Using GPAW 26.7.0 with GLLB-SC, we obtained the effective electron mass, minimum direct gap and effective hole mass of 9 crystals that contain cadmium, listed below. Structural relaxation was done separately, with PBEsol. We list the mean atomic mass for reference. It follows from the formula.

| crystal | structure | mean atomic mass (u) | electron mass (mₑ) | minimum direct gap (eV) | hole mass (mₑ) |
|---|---|---|---|---|---|
| Zn2CdS3 | P3m1 | 56.6 | 0.19 | 2.9 | 0.487 |
| Zn2CdSeS2 | Imm2 | 64.4 | 0.16 | 2.4 | 0.415 |
| Zn3CdTe4 | P-43m | 102.4 | 0.10 | 1.8 | 0.214 |
| Zn3CdO4 | P-43m | 46.6 | 0.19 | 1.7 | 0.560 |
| Zn3CdS4 | P-43m | 54.6 | 0.20 | 3.2 | 0.421 |
| Cd6SeS5 | P3m1 | 76.1 | 0.16 | 1.9 | 0.476 |
| Zn3CdSe4 | P-43m | 78.1 | 0.11 | 2.0 | 0.271 |
| CdGeN2 | R-3m | 53.3 | 0.12 | 1.4 | 0.673 |
| ZnCdHgTe3 | Imm2 | 126.9 | 0.05 | 0.8 | 0.122 |

Crystals with a larger minimum direct gap tend to have a larger effective electron mass as well. Compare Zn3CdSe4 and Zn3CdO4: the minimum direct gap is larger for Zn3CdSe4 (2.0 eV against 1.7 eV), while the effective electron mass of Zn3CdSe4 is smaller (0.11 mₑ against 0.19 mₑ). The 4 crystals that contain sulfur have a mean minimum direct gap of 2.6 eV, compared with 1.5 eV for the rest. Among these crystals, Zn3CdS4 has the largest minimum direct gap (3.2 eV) and ZnCdHgTe3 the smallest (0.8 eV).